Gap between filled and empty levels, defect formation energy and maximum shift of a host atom for a set of point defects in crystals that contain sulfur

Given below are gap between filled and empty levels, defect formation energy and maximum shift of a host atom of 9 point defects in crystals that contain sulfur, as calculated with PBEsol using VASP 6.6.1.

| crystal | crystal structure | defect | gap between filled and empty levels (eV) | defect formation energy (eV) | max. shift of a host atom (Å) |
|---|---|---|---|---|---|
| Zn2Hg2SeS3 | P3m1 | Zn-on-Hg antisite (next to 1 S and 3 Se), cell of 32 atoms | 0.00 | -1.2 | 0.249 |
| Pb2SeS | P4/nmm | S-on-Se antisite, cell of 32 atoms | 0.15 | 0.0 | 0.066 |
| Pb5SeS4 | R-3m | Se-on-S antisite (site 2 of 2), cell of 30 atoms | 0.16 | 0.1 | 0.059 |
| CdPb2SeS2 | P3m1 | Se-on-Pb antisite (next to 6 S), cell of 24 atoms | 0.51 | 1.8 | 0.489 |
| ZnGaPS | R3m | P-on-S antisite, cell of 28 atoms | 0.00 | 2.0 | 0.089 |
| ZnS | P6_3mc | S vacancy (site 2 of 2), +1.6% biaxial strain in the (0001) plane, cell of 31 atoms | 1.53 | 2.2 | 0.627 |
| CdPb3Se3S | R3m | Pb-on-S antisite, cell of 32 atoms | 0.00 | 3.0 | 0.137 |
| Zn2SeS | P-4m2 | S vacancy, cell of 31 atoms | 1.91 | 3.7 | 0.592 |
| ReTeS | F-43m | Re interstitial, cell of 25 atoms | 0.00 | 4.3 | 0.789 |

The defect formation energy ranges from -1.2 eV for the Zn-on-Hg antisite in Zn2Hg2SeS3 to 4.3 eV for the Re interstitial in ReTeS. A larger maximum shift of a host atom mostly goes with a higher defect formation energy here. Against this trend, the defect formation energy of the Zn-on-Hg antisite in Zn2Hg2SeS3 (-1.2 eV) is lower than that of the Se-on-S antisite in Pb5SeS4 (0.1 eV), even though the maximum shift of a host atom of the Zn-on-Hg antisite in Zn2Hg2SeS3 (0.249 Å) is larger than that of the Se-on-S antisite in Pb5SeS4 (0.059 Å). One more exception concerns the Se-on-Pb antisite in CdPb2SeS2 and the Pb-on-S antisite in CdPb3Se3S. The maximum shift of a host atom is larger for the Se-on-Pb antisite in CdPb2SeS2 (0.489 Å) than for the Pb-on-S antisite in CdPb3Se3S (0.137 Å), while the defect formation energy of the Se-on-Pb antisite in CdPb2SeS2 (1.8 eV) is lower than that of the Pb-on-S antisite in CdPb3Se3S (3.0 eV). The mean defect formation energy is 1.2 eV for the 6 crystals that contain selenium and 2.8 eV for all others. The defects carry no charge. Atoms are exchanged with the pure elements in the energies given.